The table lists 8 crystals that contain selenium with their volume per atom, c-axis lattice thermal conductivity at 300 K and density. All values were calculated with PBEsol in GPAW 26.7.0.

```
crystal   structure  volume per atom (Å³)  c-axis lattice thermal conductivity at 300 K (W/(m K))  density (g/cm³)
NaLaSe2        R-3m                 27.71                                                     1.2            4.792
CsLaSe2        R-3m                 34.95                                                     1.4            5.104
Na4SeS       P4/mmm                 24.36                                                     3.2            2.306
MgAl2Se4      I-42m                 24.74                                                     4.9            3.779
BeCdSeS        P3m1                 20.51                                                    10.1            4.705
ZnBeTeSe       P3m1                 22.30                                                    18.2            5.230
MgSe       wurtzite                 26.15                                                    18.4            3.280
Be2SeS        P-4m2                 15.58                                                    70.1            3.438
```

As a tendency, the c-axis lattice thermal conductivity at 300 K is lower in crystals whose volume per atom is larger. MgSe and Na4SeS go against this. MgSe has a larger volume per atom (26.15 Å³ against 24.36 Å³), yet its c-axis lattice thermal conductivity at 300 K is higher (18.4 W/(m K) against 3.2 W/(m K)). Of the crystals in the table, 3 contain beryllium. They average 32.8 W/(m K) in c-axis lattice thermal conductivity at 300 K. The remaining crystals average 5.8 W/(m K). Of all crystals in the table, Be2SeS has the highest c-axis lattice thermal conductivity at 300 K and NaLaSe2 the lowest.